For 9 crystals of space group Cmcm I calculated the bulk modulus, volume per atom and Young's modulus with PET-OMat-S, using UPET 0.3.1. The results are in the table.

| crystal | bulk modulus (GPa) | volume per atom (Å³) | Young's modulus (GPa) |
|---|---|---|---|
| Ni3SiGe | 161.0 | 12.518 | 147 |
| V3AsP2 | 152.4 | 14.019 | 251 |
| ThIr | 129.1 | 23.741 | 86 |
| ScZrHf2N | 108.7 | 18.750 | 156 |
| TaFeO4 | 82.8 | 13.467 | 112 |
| NaMgVO4 | 82.3 | 12.442 | 107 |
| ZrSbH3 | 74.3 | 12.035 | 41 |
| Si3Sn | 69.1 | 23.701 | 109 |
| Li2In | 27.8 | 18.715 | 51 |

In terms of Young's modulus, V3AsP2 was at the top with 251 GPa and ZrSbH3 at the bottom with 41 GPa. Crystals with a higher Young's modulus mostly had a higher bulk modulus as well. TaFeO4 and ThIr did not fit this. The Young's modulus of TaFeO4 was higher (112 GPa against 86 GPa), but its bulk modulus was lower, 82.8 GPa against 129.1 GPa.